Table of c-axis Drude plasma energy, basal-plane product of resistivity and mean free path, density of states near the Fermi level and formation energy for crystals that contain zirconium

The table lists c-axis Drude plasma energy, basal-plane product of resistivity and mean free path, density of states near the Fermi level and formation energy for 6 crystals that contain zirconium. All values were calculated with r2SCAN in the unnamed plane-wave code.

```
crystal          c-axis Drude plasma energy (eV)  basal-plane product of resistivity and mean free path (×10⁻¹⁶ Ω m²)  DOS within 0.2 eV of the Fermi level (states/eV per atom)  formation energy (eV/atom)
ZrMo2CN2 (P3m1)                            2.908                                                                 7.66                                                        0.5                     -0.5929
ZrNbSi2 (R-3m)                             3.320                                                                13.35                                                        0.5                     -0.5017
Zr2HfC3 (P-3m1)                            3.327                                                                30.35                                                        0.1                     -1.0889
Zr3C2N (P-3m1)                             4.094                                                                13.73                                                        0.2                     -1.4111
ZrTa2C3 (P-3m1)                            6.283                                                                10.57                                                        0.3                     -0.8839
Zr2TiN3 (P-3m1)                            7.279                                                                 8.47                                                        0.3                     -1.9031
```

Of these crystals, ZrNbSi2 has the highest formation energy, at -0.5017 eV/atom. Zr2TiN3 has the lowest formation energy, at -1.9031 eV/atom. The c-axis Drude plasma energy and the formation energy tend to run opposite. A higher c-axis Drude plasma energy usually comes with a lower formation energy. Not every pair fits. For ZrNbSi2 the c-axis Drude plasma energy is 3.320 eV, for ZrMo2CN2 it is 2.908 eV, so ZrNbSi2 has the higher c-axis Drude plasma energy. Its formation energy, -0.5017 eV/atom, is still higher than that of ZrMo2CN2, -0.5929 eV/atom. The mean formation energy is -1.3024 eV/atom for the 3 crystals that contain nitrogen and -0.8248 eV/atom for the rest. ZrNbSi2 and Zr2HfC3 nearly match in c-axis Drude plasma energy, at 3.320 eV and 3.327 eV. They differ clearly in formation energy, at -0.5017 eV/atom and -1.0889 eV/atom.